## Density, formation energy and volume per atom of crystals that contain hafnium, calculated values

The following table holds 12 crystals that contain hafnium together with their density, formation energy and volume per atom, all calculated by me with r2SCAN in the unnamed plane-wave code.

```
crystal,density (g/cm³),formation energy (eV/atom),volume per atom (Å³)
MgHfAl2O6 (P-3m1),5.58,-3.17,10.5
HfTiNbWO8 (Pm),7.58,-2.89,11.5
Hf2WMoO10 (Cm),6.99,-2.74,13.5
HfSn3O8 (P2),7.66,-2.32,12.0
ZrHf3N4 (I4/mmm),12.11,-1.90,11.7
ZrHfS4 (P2_1/m),5.42,-1.77,20.3
Hf5S4 (I4/m),9.63,-1.26,19.6
ZrHfSi2SeS (Imm2),6.75,-1.22,17.9
Hf2SiC (Pmmn),10.52,-0.73,15.7
ZrHfSi4 (P-1),6.42,-0.61,16.5
HfSnTe4 (Imma),6.69,-0.53,33.4
HfMoSi (Fmmm),10.39,-0.51,16.1
```

Crystals with a higher formation energy mostly have a larger volume per atom as well. I note an exception in HfMoSi and ZrHfS4: HfMoSi has the higher formation energy (-0.51 eV/atom, against -1.77 eV/atom for ZrHfS4), while its volume per atom of 16.1 Å³ is smaller than the 20.3 Å³ of ZrHfS4. A further exception is ZrHf3N4 against Hf2WMoO10: ZrHf3N4 has the higher formation energy (-1.90 eV/atom versus -2.74 eV/atom), but its volume per atom is smaller, at 11.7 Å³ compared with 13.5 Å³. I average the volume per atom separately: 11.9 Å³ for the 4 crystals that contain oxygen, and 18.9 Å³ for the rest.